Calculated Fermi velocity and density of states near the Fermi level of crystals of two elements

CP2K calculations with rev-vdW-DF2 gave the Fermi velocity and density of states near the Fermi level of the 8 crystals of two elements tabulated below. The structures used here are those relaxed with PBE+D3(BJ). The mean atomic mass is taken from the formula, not from any calculation.

| crystal | mean Fermi velocity (×10⁵ m/s) | DOS within 0.2 eV of the Fermi level (states/eV per atom) | mean atomic mass (u) |
|---|---|---|---|
| PtSe2 (CdI2 type) | 4.60 | 0.235 | 117.7 |
| TaSe2 (R-3m) | 5.29 | 0.523 | 113.0 |
| TaSe2 (CdI2 type) | 5.67 | 0.484 | 113.0 |
| WAs2 (I4/mmm) | 5.65 | 0.622 | 111.2 |
| WGe2 (I4/mmm) | 4.72 | 0.285 | 109.7 |
| IrS2 (CdI2 type) | 4.25 | 0.526 | 85.4 |
| NbSe2 (R3m) | 2.61 | 0.877 | 83.6 |
| NbS2 (R3m) | 2.50 | 0.870 | 52.3 |

Mean atomic mass and Fermi velocity tend to rise together: a higher mean atomic mass mostly means a higher Fermi velocity. PtSe2 and WAs2 run against the tendency. PtSe2 has the higher mean atomic mass, 117.7 u against 111.2 u, yet the lower Fermi velocity, 4.60 ×10⁵ m/s against 5.65 ×10⁵ m/s. The highest Fermi velocity belongs to TaSe2 (CdI2 type) (5.67 ×10⁵ m/s), the lowest Fermi velocity to NbS2 (2.50 ×10⁵ m/s).